**Computed estimated Vickers hardness, elastic constant C44 and lattice parameter a of selected crystals of space group P31m that contain phosphorus**

Listed below are 6 crystals of space group P31m that contain phosphorus together with their estimated Vickers hardness, elastic constant C44 and lattice parameter a. All values were obtained from PET-OMAD-S calculations performed in UPET.

| crystal | estimated Vickers hardness (GPa) | C44 (GPa) | a (Å) |
|---|---|---|---|
| Al5InP6 | 5.81 | 32.5 | 6.77 |
| In6PN5 | 6.81 | 38.4 | 6.30 |
| GaIn5P6 | 4.76 | 27.2 | 7.10 |
| Al6P5N | 6.43 | 33.0 | 6.45 |
| Ga6PN5 | 13.53 | 73.5 | 5.70 |
| AlGa2In3P6 | 5.21 | 29.4 | 6.91 |

The elastic constant C44 ranges from 27.2 GPa for GaIn5P6 to 73.5 GPa for Ga6PN5. In this set, the order given by the elastic constant C44 is the complete reversal of the order given by the lattice parameter a. Averaged over the 3 crystals that contain nitrogen, the elastic constant C44 is 48.3 GPa, while the remaining crystals average 29.7 GPa.